**Calculated maximum gap near the Fermi level, change in volume per atom and distance to the site's neighbours of point defects in crystals that contain zinc**

Each of the 13 point defects in crystals that contain zinc below was calculated with r2SCAN in the unnamed plane-wave code, and the table gives the resulting maximum gap near the Fermi level, change in volume per atom and distance to the site's neighbours.

| crystal | crystal structure | defect | max. gap near the Fermi level (eV) | change in volume (%) | mean distance to neighbours (Å) |
|---|---|---|---|---|---|
| Cu2ZnSnS4 | I-42m | W-doped, cell of 40 atoms | 0.2 | −0.988 | 2.31 |
| ZnCd5Hg2Se8 | Cm | As-doped, cell of 32 atoms | 0.5 | −0.271 | 2.58 |
| MgZn3Cd2O6 | Cm | In-doped, cell of 36 atoms | 0.9 | 0.338 | 2.07 |
| Zn3Al2Se6 | R3 | Cd-doped, cell of 44 atoms | 2.3 | 0.395 | 2.63 |
| ZnCu2SiTe4 | I-42m | Ag-doped, cell of 32 atoms | 0.5 | 0.522 | 2.74 |
| ZnTe | zinc blende | Mn-doped, cell of 32 atoms | 1.7 | 0.688 | 2.71 |
| ZnCdSi2As4 | I-4 | Tl-doped, cell of 40 atoms | 1.1 | 1.265 | 2.72 |
| MgZnO2 | P4/mmm | Al-doped, cell of 32 atoms | 2.2 | 1.268 | 1.98 |
| Zn2CdHgS4 | P3m1 | Ga-doped, cell of 32 atoms | 0.8 | 1.367 | 2.39 |
| ZnS | wurtzite | 5.56% Te | 2.5 | 2.283 | 2.56 |
| Mg7ZnS8 | Cmmm | Bi-doped, cell of 48 atoms | 2.4 | 2.660 | 2.72 |
| MgZn5O6 | P3m1 | Cl-doped, cell of 36 atoms | 1.3 | 4.125 | 2.43 |
| Mg2Zn3O5 | R-3m | Y-doped, cell of 40 atoms | 2.5 | 4.719 | 2.21 |

Sorting by change in volume per atom roughly sorts by maximum gap near the Fermi level as well, in the same direction. This does not hold for Ga-doped Zn2CdHgS4 against Cd-doped Zn3Al2Se6. With 1.367 % its change in volume per atom is larger than the 0.395 % of Cd-doped Zn3Al2Se6, but its maximum gap near the Fermi level is smaller: 0.8 eV compared with 2.3 eV.